Volume per atom and density of crystals of space group Cm

The table below lists the volume per atom and density of 13 crystals of space group Cm, calculated with MACE-MPA-0 in MACE. The mean atomic mass is not a calculated result. It follows directly from the chemical formula.

| crystal | volume per atom (Å³) | mean atomic mass (u) | density (g/cm³) |
|---|---|---|---|
| TaBi2PO8 | 12.7 | 63 | 8.28 |
| Zr2TiTaSi8 | 15.6 | 53 | 5.63 |
| Cd2GeSnAsP3 | 25.4 | 73 | 4.76 |
| Mg5HgTe3Se2S | 30.5 | 75 | 4.07 |
| CsKH4SO5 | 16.0 | 24 | 2.49 |
| MgZnAl3InO8 | 10.8 | 30 | 4.56 |
| KScCd2F8 | 19.0 | 38 | 3.36 |
| Hf2Al3Cu | 16.9 | 84 | 8.20 |
| YAl4GaN6 | 12.0 | 29 | 4.05 |
| Al4CoNi3Si4 | 14.0 | 38 | 4.50 |
| Al4GaInN6 | 11.6 | 31 | 4.48 |
| Pb2Sb2Te3S2 | 33.8 | 123 | 6.04 |
| Y2ScBN4 | 17.6 | 36 | 3.42 |

Sorting the table by volume per atom shows the mean atomic mass mostly increasing along with it. The rule does not hold for every pair. Although Y2ScBN4 has the larger volume per atom (17.6 Å³, compared with 12.7 Å³ for TaBi2PO8), its mean atomic mass of 36 u is lower than the 63 u of TaBi2PO8.

For the other crystals the mean volume per atom is 15.6 Å³, whereas the 3 crystals that contain sulfur average 26.8 Å³. Pb2Sb2Te3S2 has the largest volume per atom in the set, at 33.8 Å³, while the smallest volume per atom belongs to MgZnAl3InO8, at 10.8 Å³.